### Net spin moments per atom calculated for crystals that contain phosphorus

For 12 crystals that contain phosphorus, the net spin moments per atom were calculated with LDA using Quantum ESPRESSO 7.5 and are given below. Structural relaxation was done separately, with PBEsol, before these calculations. Unlike the other columns, the mean atomic mass requires no calculation beyond the formula.

```
crystal,structure,net moment per atom (μB),mean atomic mass (u)
MnCoP4,P2/m,0.05,39.6
Mn2AsP,Pmc2_1,0.72,53.9
MnCoAs2P2,P2,0.06,54.3
MnCoP,P-62m,0.93,48.3
MnP,Pnma,0.59,43.0
MnCoAs2P2,P2/m,0.11,54.3
Fe4P,Pm-3m,1.77,50.9
FeCoP,P-62m,0.69,48.6
Mn3Ni3AsP2,P-6,0.73,53.1
BaMoP2O8,C2/m,0.17,35.3
Mn2FeCo3P3,Amm2,0.86,48.4
Mn3Pd3AsP2,P-6,1.01,69.0
```

Among these crystals, the net spin moment per atom is largest for Fe4P, at 1.77 μB, and smallest for MnCoP4, at 0.05 μB. Within this set, knowing the mean atomic mass of a crystal says little about its net spin moment per atom. A mean net spin moment per atom of 1.11 μB is found for the 3 crystals that contain iron, against 0.49 μB for the remaining ones.